# Computed values for crystals that contain silicon: shear modulus, bulk modulus and elastic constant C11

Below are 10 crystals that contain silicon. The shear modulus, bulk modulus and elastic constant C11 in the table come from MACE-MPA-0 calculations run in MACE. Do not count the mean atomic mass among the results. You can work it out from the formula.

```
crystal                shear modulus (GPa)  mean atomic mass (u)  bulk modulus (GPa)  C11 (GPa)
OsSi (P2_13)                         89.69                   109              119.46      166.1
ZrVSiN (R3m)                         37.02                    46              124.48      171.2
VSi2B (R3m)                          38.52                    29              147.45      182.8
HfTaSi2 (R-3m)                       67.64                   104              123.30      206.1
Si2PbN4 (I-42d)                      55.36                    46              141.46      206.7
CoNi2RuSi8 (R-3m)                    39.11                    42              168.13      214.4
HfNiSi (half-Heusler)                76.36                    88              162.55      255.1
LaTaSi2O8 (I-4)                      41.33                    42              178.99      309.0
HfTiSi2O8 (I-4m2)                    98.33                    34              211.95      364.8
Si4SnC5 (P3m1)                      125.95                    29              193.18      379.4
```

Now compare bulk modulus and elastic constant C11. Crystals with a higher bulk modulus mostly have a higher elastic constant C11 as well. This is a tendency, not a strict rule. Here is a case that breaks the rule. ZrVSiN has a bulk modulus of 124.48 GPa, HfTaSi2 one of 123.30 GPa. So the bulk modulus is higher for ZrVSiN. Its elastic constant C11 is 171.2 GPa, though, and that is lower than 206.1 GPa for HfTaSi2. In this set, Si4SnC5 has the highest elastic constant C11: 379.4 GPa. OsSi lies at the other end, with 166.1 GPa.